Computed outward shift of the neighbours and maximum shift of a host atom for a set of point defects in crystals that contain phosphorus

Calculated values (GFN1-xTB, tblite 0.8.0) of the outward shift of the neighbours and maximum shift of a host atom for 11 point defects in crystals that contain phosphorus follow.

```
crystal     crystal structure                                                     defect  mean outward shift of neighbours (Å)  max. shift of a host atom (Å)
Al2Ga2AsP3               Pmm2                        Ga-on-Al antisite, cell of 32 atoms                                 0.064                           0.07
Al5GaAs5P                  Pm          Ga-on-Al antisite (site 1 of 5), cell of 24 atoms                                 0.061                           0.07
Al4SbAs2P               P-42m                         As-on-P antisite, cell of 64 atoms                                 0.056                           0.06
Al6SbAsP4                  Cm           P-on-Al antisite (site 2 of 6), cell of 36 atoms                                 0.054                           0.37
Ga2AsP                    R3m                         P-on-As antisite, cell of 28 atoms                                -0.041                           0.04
AlIn2P3                  P3m1                         P-on-Al antisite, cell of 24 atoms                                -0.052                           0.23
AlGa4In3P8                 Pm          Ga-on-In antisite (site 2 of 3), cell of 32 atoms                                -0.140                           0.16
In3AsP2                  Imm2  P-on-In antisite (next to 1 As and 3 P), cell of 30 atoms                                -0.201                           0.43
AlInP2                  P-4m2                         P-on-In antisite, cell of 32 atoms                                -0.240                           0.27
In4AsP3                  Amm2                  P vacancy (site 1 of 2), cell of 31 atoms                                -0.358                           0.74
AlIn4As2P3                R3m                 P vacancy (next to 4 In), cell of 29 atoms                                -0.489                           0.83
```

As a rule, a larger maximum shift of a host atom goes with a smaller outward shift of the neighbours, though not in every case. An exception: the P-on-Al antisite in Al6SbAsP4, with maximum shift of a host atom 0.37 Å, has an outward shift of the neighbours of 0.054 Å, while the Ga-on-In antisite in AlGa4In3P8, with maximum shift of a host atom 0.16 Å, has -0.140 Å. So the P-on-Al antisite in Al6SbAsP4 has the larger maximum shift of a host atom, but its outward shift of the neighbours is larger. The trend fails for the Ga-on-Al antisite in Al2Ga2AsP3 and the P-on-As antisite in Ga2AsP as well: although the Ga-on-Al antisite in Al2Ga2AsP3 has the larger maximum shift of a host atom of the two (0.07 Å, compared with 0.04 Å for the P-on-As antisite in Ga2AsP), its outward shift of the neighbours of 0.064 Å is larger than the -0.041 Å of the P-on-As antisite in Ga2AsP. The largest outward shift of the neighbours in the table belongs to the Ga-on-Al antisite in Al2Ga2AsP3 (0.064 Å), the smallest to the P vacancy in AlIn4As2P3 (-0.489 Å). Averaged over the 6 crystals that contain indium, the outward shift of the neighbours is -0.247 Å. For the remaining crystals it is 0.039 Å.